### Computed mean nearest-neighbour distance, lattice parameter b and formation energy: crystals of space group Pm

The table lists the mean nearest-neighbour distance, lattice parameter b and formation energy of 8 crystals of space group Pm, as calculated with revPBE+D3(BJ) in CP2K.

| crystal | mean nearest-neighbour distance (Å) | b (Å) | formation energy (eV/atom) |
|---|---|---|---|
| AlInBiAs | 2.5856 | 4.3501 | 0.00 |
| Hg4Te2SeS | 2.6474 | 4.4392 | -0.07 |
| AlInSbAs | 2.5564 | 4.2960 | -0.11 |
| Bi2Sb6Te10SeS | 2.9835 | 4.2134 | -0.19 |
| SiGe5N8 | 1.8079 | 3.0590 | -0.24 |
| Cd4Te2SeS | 2.6260 | 4.3996 | -0.41 |
| Si3Ge3N8 | 1.7575 | 2.9915 | -0.61 |
| Zn3CdO4 | 2.0082 | 3.3222 | -1.20 |

Among the listed crystals, the lattice parameter b is largest for Hg4Te2SeS, at 4.4392 Å, and smallest for Si3Ge3N8, at 2.9915 Å. When the crystals are compared by mean nearest-neighbour distance, those with the larger values are mostly found to have a larger lattice parameter b too.

This does not hold for every pair. Bi2Sb6Te10SeS has a larger mean nearest-neighbour distance than AlInBiAs (2.9835 Å against 2.5856 Å), but a smaller lattice parameter b (4.2134 Å against 4.3501 Å). The mean lattice parameter b is 4.3507 Å for the 3 crystals that contain sulfur and 3.6038 Å for all others.